This table covers 12 point defects in crystals that contain chlorine. For each it gives gap between filled and empty levels and substitution energy, as calculated with r2SCAN using VASP.

```
crystal	crystal structure	defect	gap between filled and empty levels (eV)	substitution energy (eV)
NaCl	rock salt	Br-doped, cell of 32 atoms	5.879	0.4
CdCl2	–	Br-doped, sheet, cell of 36 atoms	4.554	0.3
TlCl	Cmcm	Br-doped, cell of 24 atoms	2.780	0.2
KClO3	P2_1/m	F-doped, cell of 40 atoms	2.430	3.6
CaCl2	Pnnm	Se-doped, cell of 24 atoms	1.319	3.1
Rb2PtCl4	P4/mmm	Au-doped, cell of 28 atoms	0.744	0.7
Ca2Br3Cl	Pm	Cu-doped, cell of 24 atoms	0.561	6.4
CoH4Cl2O2	C2/m	Fe-doped, cell of 36 atoms	0.325	-0.2
ZrTiP2Cl2	–	Bi-doped, sheet, cell of 36 atoms	0.323	3.0
K3I2Cl	P-3m1	S-doped, cell of 24 atoms	0.000	2.8
Na3ClO	Pm-3m	Te-doped, cell of 40 atoms	0.000	2.9
K4Na4AsPCl2	Pm	Se-doped, cell of 24 atoms	0.000	0.6
```

The gap between filled and empty levels and the substitution energy show no clear relation here. The gap between filled and empty levels of Fe-doped CoH4Cl2O2 (0.325 eV) is close to that of Bi-doped ZrTiP2Cl2 (0.323 eV). The substitution energy, though, is −0.2 eV for Fe-doped CoH4Cl2O2 and 3.0 eV for Bi-doped ZrTiP2Cl2.

The defects are neutral. Their energies are for atoms exchanged with the pure elements.